Band gap, surface energy relative to the bulk and H2 and ionisation energy across films with (100) faces that contain germanium, as calculated

The band gap, surface energy relative to the bulk and H2 and ionisation energy shown for these 13 films with (100) faces that contain germanium are calculated values, obtained with PBE in GPAW 26.7.0.

| crystal | crystal structure | film | band gap (eV) | surface energy against bulk and H2 (J/m²) | ionisation energy (eV) |
|---|---|---|---|---|---|
| Ge5Sn(100) | C2/m | 12.5 Å, H-capped | 0.17 | 0.4 | 4.27 |
| SiGe2(100) | C2/m | 18.0 Å, H-capped | 0.72 | 0.3 | 4.38 |
| SiGe6(100) | C2/m | 16.3 Å, H-capped | 0.57 | 0.4 | 4.45 |
| SiGe(100) | Pmma | 9.9 Å, H-capped | 1.12 | 0.2 | 4.56 |
| Si2Ge(100) | C2/m | 11.8 Å, H-capped | 1.00 | 0.2 | 4.59 |
| Si3Ge(100) | P2/m | 19.2 Å, H-capped | 0.73 | 0.2 | 4.62 |
| Si2Ge3Sn(100) | I-4m2 | 4.1 Å, H-capped | 1.39 | 0.3 | 4.72 |
| Si5Ge(100) | Imm2 | 7.8 Å, H-capped | 1.21 | 0.2 | 4.73 |
| Si4Ge(100) | C2/m | 11.3 Å, H-capped | 1.14 | 0.3 | 4.79 |
| Ge3Sn2(100) | C2/m | 6.2 Å, H-capped | 1.10 | 0.4 | 4.80 |
| Si3Ge2(100) | C2/m | 5.7 Å, H-capped | 1.57 | 0.3 | 4.93 |
| SiGe5(100) | I-4m2 | 4.0 Å, H-capped | 1.83 | 0.3 | 4.96 |
| SiGe4(100) | C2/m | 5.8 Å, H-capped | 1.60 | 0.4 | 5.01 |

As a rule, though not without exceptions, the band gap is larger where the ionisation energy is higher. The rule does not hold for every pair. Ge3Sn2(100) has a higher ionisation energy than Si2Ge3Sn(100) (4.80 eV against 4.72 eV), yet a smaller band gap (1.10 eV against 1.39 eV). Si3Ge(100) and SiGe(100) likewise do not follow the rule. The ionisation energy of Si3Ge(100) is 4.62 eV and thus higher than that of SiGe(100) at 4.56 eV, whereas the band gap of Si3Ge(100), 0.73 eV, is smaller than that of SiGe(100), 1.12 eV. At the top stands SiGe4(100), whose ionisation energy of 5.01 eV is the highest in the table. At the other end lies Ge5Sn(100), at 4.27 eV.